We calculated the volume per atom and density of 13 crystals of four elements with PBE+D3(BJ), using GPAW 26.7.0, and collected the results in the table.

```
crystal     structure  volume per atom (Å³)  density (g/cm³)
VW3Se2S6         P3m1                17.736             7.43
ReMo3Se3S5         Pm                17.864             6.75
WMo3Se4S4         R3m                18.326             6.92
TaMoAs2Cl2         Cm                18.500             7.44
Ta3MoSeS7        P3m1                18.763             6.95
TiReSe2S2        P3m1                18.936             6.67
AlB2Sb2As        P3m1                19.500             5.21
Pt2Te2SeS        P3m1                20.843            10.04
PtSnSe2S2        P2/m                21.530             6.89
Ga3SbAsP           Cm                23.979             5.04
Zr2HfSnSe8       C2/m                24.725             6.22
TaNbBr5Cl3         P1                27.093             4.78
MgZnAsI          P3m1                28.436             4.26
```

- Among these crystals, MgZnAsI has the lowest density (4.26 g/cm³) and Pt2Te2SeS the highest (10.04 g/cm³).
- As a rule, the larger the volume per atom, the lower the density, though not without exceptions.
- ReMo3Se3S5 and Pt2Te2SeS break the rule: Pt2Te2SeS has a larger volume per atom (20.843 Å³ against 17.864 Å³) and still a higher density (10.04 g/cm³ against 6.75 g/cm³).
- Pt2Te2SeS is denser than ReMo3Se3S5 even with a larger volume per atom, since its atoms weigh more on average: 126.1 u for Pt2Te2SeS and 72.6 u for ReMo3Se3S5.
- Averaged over the 8 crystals that contain selenium, the density is 7.23 g/cm³. The remaining crystals average 5.35 g/cm³.